Films with (0001) faces that contain nitrogen: mean nearest-neighbour distance and surface energy

The table below gives mean nearest-neighbour distance and surface energy for 6 films with (0001) faces that contain nitrogen, all calculated with MACE-MPA-0 using MACE 0.3.16.

| crystal | crystal structure | film | mean nearest-neighbour distance (Å) | surface energy (J/m²) |
|---|---|---|---|---|
| Sr3CrN3(0001) | P6_3/m | 7.9 Å | 2.13 | 0.55 |
| Sr3MnN3(0001) | P6_3/m | 10.4 Å | 2.12 | 0.53 |
| Sn3N4(0001) | P6_3/m | 6.9 Å | 2.07 | 1.26 |
| Cr2CN(0001) | P-3m1 | 8.1 Å | 1.90 | 1.28 |
| Ge3N4(0001) | P6_3/m | 7.7 Å | 1.81 | 1.77 |
| Si3N4(0001) | P6_3/m | 5.9 Å | 1.67 | 2.60 |

Of all entries, Si3N4(0001) has the highest surface energy, at 2.60 J/m², and Sr3MnN3(0001) has the lowest, at 0.53 J/m². I see a general tendency for a larger mean nearest-neighbour distance to go with a lower surface energy. Sr3CrN3(0001) does not fit the trend. Compared with Sr3MnN3(0001), its mean nearest-neighbour distance is larger (2.13 Å against 2.12 Å), while its surface energy is higher (0.55 J/m² against 0.53 J/m²).